### Computed density, formation energy and lattice parameter a for crystals of space group P-4m2 that contain tellurium

Each of the 8 crystals of space group P-4m2 that contain tellurium below appears with its density, formation energy and lattice parameter a. The values come from calculations with r2SCAN in VASP.

```
crystal      density (g/cm³)  formation energy (eV/atom)  a (Å)
Ga3AgAs2Te2              5.7                       −0.36  4.140
LiIn3Sb2Te2              5.2                       −0.51  4.593
In3CuSb2Te2              5.7                       −0.30  4.547
Cs2K3AgTeO2              3.5                       −1.12  5.756
Th2BiPTe2                9.2                       −1.15  4.370
Th2SbPTe2                8.5                       −1.24  4.341
Cs2K3NaTeO2              2.9                       −1.14  5.686
MgCu2Te2                 5.7                       −0.34  4.603
```

On the whole, the lattice parameter a falls as the density rises: where the density is higher, the lattice parameter a is mostly smaller. Th2BiPTe2 and Ga3AgAs2Te2 run against this trend: Th2BiPTe2 has the higher density (9.2 g/cm³ against 5.7 g/cm³), yet its lattice parameter a is larger, 4.370 Å against 4.140 Å. Of all entries, Cs2K3AgTeO2 shows the largest lattice parameter a (5.756 Å), while Ga3AgAs2Te2 shows the smallest (4.140 Å).